## Effective hole mass, Debye temperature and Poisson's ratio for a set of crystals of space group P-43m

For 18 crystals of space group P-43m, we calculated the effective hole mass, Debye temperature and Poisson's ratio with r2SCAN, using the unnamed plane-wave code. The results are collected in the table. Keep in mind that the mean atomic mass is given by the formula. It is not an output of the calculations.

| crystal | mean atomic mass (u) | hole mass (mₑ) | elastic Debye temperature (K) | Poisson's ratio |
|---|---|---|---|---|
| Zr4Ni3PdSn4 | 93.52 | 0.52 | 377.9 | 0.259 |
| MgBe7C4 | 11.29 | 0.35 | 1276.9 | 0.189 |
| V4Fe4Bi3Sb | 97.99 | 1.03 | 268.1 | 0.382 |
| B4PN3 | 14.53 | 0.41 | 1537.2 | 0.140 |
| GeC7 | 19.59 | 0.33 | 1441.9 | 0.128 |
| Zr4NiPd3Sn4 | 101.47 | 0.51 | 343.9 | 0.283 |
| Li4Zn4AsP3 | 38.09 | 0.23 | 482.4 | 0.182 |
| Cu4BrCl3 | 55.05 | 0.91 | 184.6 | 0.414 |
| Cu4SO | 50.37 | 0.44 | 93.4 | 0.487 |
| Mg3ZnSe4 | 56.77 | 0.49 | 262.1 | 0.334 |
| ZnBe3Se4 | 51.04 | 0.38 | 400.4 | 0.242 |
| Zr3TiNi4Ge4 | 70.57 | 0.60 | 458.3 | 0.254 |
| Ag4Br3Cl | 88.33 | 0.71 | 69.7 | 0.470 |
| V4Fe4BiSb3 | 83.45 | 1.19 | 347.2 | 0.344 |
| Ti4NiPt3Ge4 | 93.83 | 0.66 | 364.5 | 0.307 |
| ZnCd3Se4 | 89.81 | 0.25 | 201.3 | 0.352 |
| Sc4PdPt3Sb4 | 113.21 | 0.23 | 306.8 | 0.292 |
| Hg3PbS4 | 117.15 | 1.42 | 90.9 | 0.457 |

In most cases, the crystals whose Poisson's ratio is higher are those whose Debye temperature is lower. One exception is V4Fe4BiSb3, whose Poisson's ratio of 0.344 is higher than the 0.292 of Sc4PdPt3Sb4, whilst its Debye temperature, 347.2 K, is higher than 306.8 K. The Poisson's ratio ranges from 0.128 for GeC7 to 0.487 for Cu4SO.